Listed below are 11 hafnium-doped crystals. For each, the change in volume per atom and substitution energy were calculated with MACE-MPA-0, using MACE 0.3.16.

```
crystal   crystal structure                                                                defect  change in volume (%)  substitution energy (eV)
TiTaNbC3               P3m1                                            Hf-doped, cell of 24 atoms                 1.855                     -0.21
ZrTiN2                 R-3m                                            Hf-doped, cell of 28 atoms                 1.672                     -0.33
TaSi2                P6_422                                            Hf-doped, cell of 27 atoms                 1.096                      0.27
WSi2                 I4/mmm                                            Hf-doped, cell of 27 atoms                 1.087                      0.30
TiAg                 P4/nmm                                            Hf-doped, cell of 32 atoms                 0.879                      0.01
TaNbC                  P3m1                                            Hf-doped, cell of 27 atoms                 0.849                     -0.19
YNbB4                  Pmmm                                            Hf-doped, cell of 24 atoms                 0.681                     -0.71
TaNbAl6                Cmmm  Hf-doped, −0.75% biaxial strain in the (010) plane, cell of 32 atoms                 0.459                      0.26
Sc2GaN3                C2/m                                            Hf-doped, cell of 24 atoms                 0.248                      0.03
Y2ScInN4               R-3m                                            Hf-doped, cell of 32 atoms                -0.134                     -0.38
YOs2               P6_3/mmc                                            Hf-doped, cell of 36 atoms                -0.635                     -0.14
```

Hf-doped TiTaNbC3 has the largest change in volume per atom, with 1.855 %. Hf-doped YOs2 has the smallest, with -0.635 %. Knowing the substitution energy of a crystal here gives no clear hint about its change in volume per atom. The 3 crystals that contain yttrium have a mean change in volume per atom of -0.029 %. The other crystals have a mean of 1.018 %.

Each defect is neutral. Its energy is computed for atoms exchanged with the pure elements.